Results for crystals of space group Pn-3m: minimum direct gap, lattice parameter a and density

For 6 crystals of space group Pn-3m we compute the minimum direct gap, lattice parameter a and density with HSE06 in VASP. The table gives the values. We compute the mean atomic mass from the formula rather than from the simulations.

```
crystal,minimum direct gap (eV),mean atomic mass (u),a (Å),density (g/cm³)
Cu2O,2.000,48,4.29,6.014
Cu2S,2.817,53,4.97,4.314
Cu2Se,2.853,69,5.25,4.730
Ag2Se,2.419,98,5.70,5.288
Au2S,3.009,142,5.30,9.482
Au2Se,2.737,158,5.56,9.117
```

- Among the crystals, Ag2Se reaches the largest lattice parameter a with 5.70 Å, while Cu2O shows the smallest lattice parameter a with 4.29 Å.
- In most cases a larger lattice parameter a comes with a higher mean atomic mass.
- Ag2Se departs from this tendency. Its lattice parameter a is larger than that of Au2S (5.70 Å against 5.30 Å), but its mean atomic mass is lower (98 u against 142 u).
- The 3 crystals that contain copper have a mean lattice parameter a of 4.84 Å, and the others have one of 5.52 Å.